For this numerical experiment the minimum optical phonon frequency, elastic constant C11, elastic constant C33 and mean nearest-neighbour distance of 10 crystals that contain tungsten were calculated with EAM, using LAMMPS, and the results are collected in the following table.

```
crystal    structure  min. optical phonon at Γ (cm⁻¹)  C11 (GPa)  C33 (GPa)  mean nearest-neighbour distance (Å)
WMo8          I4/mmm                              120      464.1     464.11                                2.728
TaW3            R-3m                              104      458.2     470.90                                2.763
WMo6             R-3                              131      444.6     439.04                                2.727
TiTaW2Mo4     P4/mmm                              115      401.8     385.33                                2.761
Ta2W2Mo         I4mm                               94      364.3     371.85                                2.769
Ta5W4Mo       P4/mmm                               50      343.7     344.34                                2.792
Ti2TaW5       I4/mmm                              101      340.0     360.53                                2.776
CuPt2W        P4/mmm                               70      291.2     216.39                                2.693
Ta8W          I4/mmm                               68      277.4     268.38                                2.831
TaCo6W         P-6m2                               41      128.4     355.07                                2.560
```

As a rule, though not without exceptions, the crystals with a higher elastic constant C11 are also those with a higher minimum optical phonon frequency. One pair that departs from this trend is Ta5W4Mo and CuPt2W. Although the elastic constant C11 of Ta5W4Mo is higher (343.7 GPa compared with 291.2 GPa), its minimum optical phonon frequency of 50 cm⁻¹ is lower than the 70 cm⁻¹ found for CuPt2W. The minimum optical phonon frequency of WMo6, 131 cm⁻¹, is the highest in the set, whereas that of TaCo6W, 41 cm⁻¹, is the lowest. The comparison of Ta5W4Mo with Ti2TaW5 shows that a similar elastic constant C11 (343.7 GPa and 340.0 GPa) can go along with a distinctly different minimum optical phonon frequency (50 cm⁻¹ and 101 cm⁻¹).